## Computed maximum zone-centre phonon frequency without LO shift, minimum optical phonon frequency and mean nearest-neighbour distance for crystals of space group Cmmm that contain oxygen

Here you'll find 12 crystals of space group Cmmm that contain oxygen. For each, the maximum zone-centre phonon frequency without LO shift, minimum optical phonon frequency and mean nearest-neighbour distance were calculated with CHGNet 0.3.0 in the chgnet package.

| crystal | max. phonon at Γ, no LO shift (cm⁻¹) | min. optical phonon at Γ (cm⁻¹) | mean nearest-neighbour distance (Å) |
|---|---|---|---|
| NbGaSe2O2 | 496.57 | −167.9 | 2.2425 |
| SrCu2O3 | 499.88 | −32.9 | 2.0291 |
| SrZn2O3 | 553.84 | −169.4 | 2.0660 |
| SrCd2O3 | 558.94 | −241.7 | 2.2493 |
| IrRuO4 | 601.28 | −71.2 | 1.9791 |
| TaIrO4 | 612.01 | 36.8 | 2.0215 |
| TaRuO4 | 614.87 | −89.1 | 2.0167 |
| HfTi2NbO8 | 644.16 | 55.1 | 2.0126 |
| NbFeSe2O2 | 674.54 | −156.0 | 2.2160 |
| GeSnO4 | 734.45 | 97.5 | 1.9528 |
| Ta2O5 | 793.39 | −51.6 | 1.9512 |
| NbW2O8 | 840.54 | −280.9 | 1.9728 |

The maximum zone-centre phonon frequency without LO shift and the mean nearest-neighbour distance mostly move in opposite directions, so a higher maximum zone-centre phonon frequency without LO shift usually means a smaller mean nearest-neighbour distance. Not every pair fits. The maximum zone-centre phonon frequency without LO shift of NbFeSe2O2 is higher than that of IrRuO4 (674.54 cm⁻¹ against 601.28 cm⁻¹), and still the mean nearest-neighbour distance of NbFeSe2O2 is larger (2.2160 Å against 1.9791 Å). Among these, SrCd2O3 has the largest mean nearest-neighbour distance (2.2493 Å) and Ta2O5 has the smallest mean nearest-neighbour distance (1.9512 Å).

Imaginary phonon frequencies are written as negative values below. Their presence means this form of the structure isn't stable. These calculations don't settle whether all of the crystals can be made, and some have so far appeared only on paper.